# Computed values of volume per atom, band gap and density: crystals that contain yttrium

Calculations with PW91 in GPAW gave the volume per atom, band gap and density shown here for 17 crystals that contain yttrium.

```
crystal      structure  volume per atom (Å³)  band gap (eV)  density (g/cm³)
YSc2F9            Cmmm                17.985           6.23             2.69
YAl2       cubic Laves                20.333           0.00             3.89
LaYF6             P2/m                16.444           6.58             4.31
YAlO3             P3m1                12.531           2.68             4.34
YAl3Ga2N6         P3m1                12.265           2.08             4.44
Y2AlInN4          P3m1                15.763           1.11             4.95
Y2ScAlO6        P4/mmm                11.478           2.45             5.00
YScAs2          P4/mmm                22.738           0.00             5.18
YAlO3             R-3c                10.347           5.11             5.26
YZn          CsCl type                22.755           0.00             5.63
Y2ZnCu         Heusler                21.899           0.00             5.81
YGaO3             R-3c                11.428           3.57             6.00
YAuTe2             R3m                36.384           0.00             6.17
LaYGa2O6           R32                11.878           3.38             6.48
LuYO3             P3m1                13.310           4.15             7.78
YPb3        Cu3Au type                29.112           0.00            10.13
YPt3        Cu3Au type                17.519           0.00            15.97
```

The volume per atom is largest for YAuTe2 (36.384 Å³) and smallest for YAlO3 (R-3c) (10.347 Å³). A larger band gap mostly goes with a smaller volume per atom in this set. The tendency does not hold in every case. Compare YSc2F9 and YAl3Ga2N6: the former has the larger band gap (6.23 eV against 2.08 eV), but its volume per atom is larger (17.985 Å³ against 12.265 Å³). The comparison of LaYF6 with Y2ScAlO6 is also not in line with the tendency: LaYF6 has the larger band gap of the two (6.58 eV for LaYF6, 2.45 eV for Y2ScAlO6), and nevertheless its volume per atom is larger (16.444 Å³ for LaYF6, 11.478 Å³ for Y2ScAlO6). For the 6 entries that contain oxygen, the mean volume per atom is 11.829 Å³, compared with 21.200 Å³ for all other entries.